Using SIESTA 5.4.2 at the optB88-vdW level, we have calculated the maximum zone-centre phonon frequency without LO shift, minimum optical phonon frequency and volume per atom of 9 crystals of three elements, and the table below sets them side by side.

```
crystal          max. phonon at Γ, no LO shift (cm⁻¹)  min. optical phonon at Γ (cm⁻¹)  volume per atom (Å³)
HfTiO4 (P-4m2)                                 689.89                          −133.41                10.628
Cd2TeSe (R3m)                                  174.71                            25.26                32.775
ZrSnS4 (P2/m)                                  316.91                            37.63                23.299
AlCu2Ag (R-3m)                                 291.48                            42.61                14.164
GaCuSe2 (I-42d)                                234.84                            45.06                23.250
Ga2AsP (P-4m2)                                 348.00                            61.47                22.693
ZnPb3O4 (I4mm)                                 516.03                            67.35                19.639
TiSiO4 (Cmmm)                                  842.49                           109.17                 9.356
SrCN2 (R-3m)                                  1983.78                           213.58                17.363
```

We can see a general tendency here: where the maximum zone-centre phonon frequency without LO shift is higher, the volume per atom is mostly smaller. Ga2AsP is one case that doesn't fit. Its maximum zone-centre phonon frequency without LO shift of 348.00 cm⁻¹ is higher than the 291.48 cm⁻¹ of AlCu2Ag. Its volume per atom of 22.693 Å³ is larger than the 14.164 Å³ of AlCu2Ag.

Averaging over the 3 crystals that contain oxygen, we obtain a volume per atom of 13.208 Å³, whereas the rest of the table gives 22.257 Å³. The volume per atom is largest for Cd2TeSe, where it reaches 32.775 Å³, and smallest for TiSiO4, where it comes to 9.356 Å³. A negative phonon frequency in this table is the conventional way of writing an imaginary one, so its presence indicates that the structure, as given, is not stable.